# Calculated maximum shift of a host atom and outward shift of the neighbours of point defects in crystals that contain carbon

In the table that follows, 14 point defects in crystals that contain carbon are listed together with their maximum shift of a host atom and outward shift of the neighbours, as calculated with r2SCAN in VASP.

| crystal | crystal structure | defect | max. shift of a host atom (Å) | mean outward shift of neighbours (Å) |
|---|---|---|---|---|
| NbSiC2 | P6_3mc | C-on-Si antisite, cell of 32 atoms | 0.37 | -0.22 |
| MoSiC2 | P3m1 | Si vacancy (site 1 of 2), cell of 31 atoms | 0.24 | 0.23 |
| Si5SnC6 | C2 | C-on-Si antisite (site 1 of 3), cell of 36 atoms | 0.21 | -0.20 |
| K2PtC2 | P-3m1 | Pt vacancy, cell of 29 atoms | 0.10 | 0.00 |
| TiTa2NbC4 | R3m | Ta vacancy (site 2 of 2), cell of 31 atoms | 0.10 | 0.05 |
| Si4GeC3 | P-43m | Ge vacancy, cell of 31 atoms | 0.09 | -0.09 |
| HfTiC2 | R-3m | Hf vacancy, cell of 27 atoms | 0.08 | 0.08 |
| HfWC | P3m1 | C vacancy, cell of 26 atoms | 0.07 | 0.03 |
| Hf2SnC | P6_3/mmc | Sn vacancy, cell of 31 atoms | 0.06 | -0.02 |
| TiTaCN | P4/mmm | C-on-N antisite, cell of 32 atoms | 0.05 | -0.04 |
| Nb2CN | Imm2 | C vacancy, cell of 31 atoms | 0.04 | 0.03 |
| Ti2AlC | P6_3/mmc | Al vacancy, cell of 31 atoms | 0.03 | 0.01 |
| HfTaC2 | R-3m | Ta-on-Hf antisite, cell of 28 atoms | 0.03 | -0.03 |
| Hf2Ti3CN4 | R3m | N-on-C antisite, cell of 40 atoms | 0.03 | 0.01 |

When the entries are compared, no systematic connection is found between the outward shift of the neighbours and the maximum shift of a host atom. The mean maximum shift of a host atom is 0.23 Å among the 4 crystals that contain silicon and 0.06 Å among the remaining ones.